## Calculated density of states near the Fermi level, degree of spin polarisation near the Fermi level and maximum atomic spin moment of crystals of three elements

The density of states near the Fermi level, degree of spin polarisation near the Fermi level and maximum atomic spin moment of 6 crystals of three elements are given in the table below. None of these values is measured: each was calculated with LDA in GPAW 26.7.0. The crystal structures had already been relaxed with r2SCAN+rVV10 before these calculations were done.

<table>
<tr><th>crystal</th><th>structure</th><th>DOS within 0.2 eV of the Fermi level (states/eV per atom)</th><th>degree of spin polarisation (%)</th><th>max. spin moment of an atom (μB)</th></tr>
<tr><td>ReSnSe4</td><td>P2/m</td><td>0.7</td><td>14</td><td>0.6</td></tr>
<tr><td>TiV2S6</td><td>P-31m</td><td>0.7</td><td>15</td><td>0.5</td></tr>
<tr><td>MnTeS</td><td>P-6m2</td><td>0.9</td><td>32</td><td>3.0</td></tr>
<tr><td>Ga2Fe2S5</td><td>P-3m1</td><td>0.9</td><td>64</td><td>3.0</td></tr>
<tr><td>Ga2Fe2Te5</td><td>P-3m1</td><td>1.4</td><td>67</td><td>2.7</td></tr>
<tr><td>CoH2O2</td><td>P-3m1</td><td>0.9</td><td>100</td><td>2.6</td></tr>
</table>

Looking at the degree of spin polarisation near the Fermi level, the two ends of the range are CoH2O2 at 100 % and ReSnSe4 at 14 %. Broadly speaking, the density of states near the Fermi level and the degree of spin polarisation near the Fermi level rise together, though there are some exceptions. Ga2Fe2Te5 and CoH2O2 are a case where the tendency fails, since Ga2Fe2Te5 has the higher density of states near the Fermi level (1.4 states/eV per atom compared with 0.9 states/eV per atom) but a degree of spin polarisation near the Fermi level that is lower (67 % compared with 100 %).